# Films that contain mercury: minimum direct gap and electron affinity

The 7 films that contain mercury in the table are listed with their minimum direct gap and electron affinity. These were obtained from calculations with LDA in SIESTA. The crystal structures had been relaxed with PBEsol beforehand.

```
crystal          crystal structure                     film  minimum direct gap (eV)  electron affinity (eV)
HgS(10-10)                  P6_3mc                    7.2 Å                      0.2                    4.76
Hg4TeSeS2(010)                  Cm                    6.5 Å                      1.1                    4.23
Hg3Te2Se(11-20)               P3m1                    6.8 Å                      1.1                    4.09
Zn3Hg2Te5(100)               I-4m2                    6.6 Å                      1.3                    3.75
Cd3HgTe4(010)                   Cm                    6.9 Å                      1.8                    3.71
ZnHgS2(11-20)                 P3m1                    3.9 Å                      2.6                    3.52
Mg2HgSi3N6(110)                  –  10 Å, Hg at the surface                      2.5                    3.26
```

- In most cases, a crystal whose minimum direct gap is larger has a smaller electron affinity.
- An exception: ZnHgS2(11-20), with a larger minimum direct gap than Mg2HgSi3N6(110) (2.6 eV against 2.5 eV), has an electron affinity of 3.52 eV, which is larger than the 3.26 eV of Mg2HgSi3N6(110).
- The minimum direct gap ranges from 0.2 eV for HgS(10-10) to 2.6 eV for ZnHgS2(11-20).